## Table of minimum direct gap and electron affinity for films that contain cadmium

The table lists the minimum direct gap and electron affinity of 12 films that contain cadmium. All values were calculated with WC in SIESTA.

```
crystal	crystal structure	film	minimum direct gap (eV)	electron affinity (eV)
BaCdTe2(110)	–	10 Å, Cd at the surface	0.413	5.28
CdO(110)	–	9 Å, Cd at the surface	0.592	5.17
CdS(110)	zinc blende	16.5 Å	1.517	4.41
Mg2Cd3O5(110)	–	9 Å, Mg at the surface	1.027	4.24
CdSn2Te3(10-10)	P-3m1	3.9 Å	0.323	4.15
CdSb(001)	Pbca	8.5 Å	0.828	3.81
CdZnS2(11-20)	P3m1	7.9 Å	2.380	3.74
CdSe(10-10)	wurtzite	3.7 Å	1.962	3.61
Cd4PbS5(010)	C2/m	3.9 Å	1.859	3.53
CdCN2(110)	I-42d	13.8 Å	2.770	3.48
ZnCdTeSe(11-20)	R3m	4.4 Å	2.332	3.23
Li2ZnCdP2(11-20)	R3m	4.2 Å	1.599	2.45
```

At one end of the electron affinity column stands BaCdTe2(110) with 5.28 eV. At the other end stands Li2ZnCdP2(11-20) with 2.45 eV. Where the minimum direct gap is larger, the electron affinity is mostly smaller. CdZnS2(11-20) and Li2ZnCdP2(11-20) go against this. Although CdZnS2(11-20) has the larger minimum direct gap of the two (2.380 eV and 1.599 eV), its electron affinity of 3.74 eV is larger than the 2.45 eV of Li2ZnCdP2(11-20). The tendency also fails for CdO(110) and CdSn2Te3(10-10). With 0.592 eV against 0.323 eV, CdO(110) has the larger minimum direct gap, but its electron affinity is larger: 5.17 eV compared with 4.15 eV for CdSn2Te3(10-10). Crystals that contain zinc, 3 in all, average 3.14 eV in electron affinity, against 4.19 eV for the rest.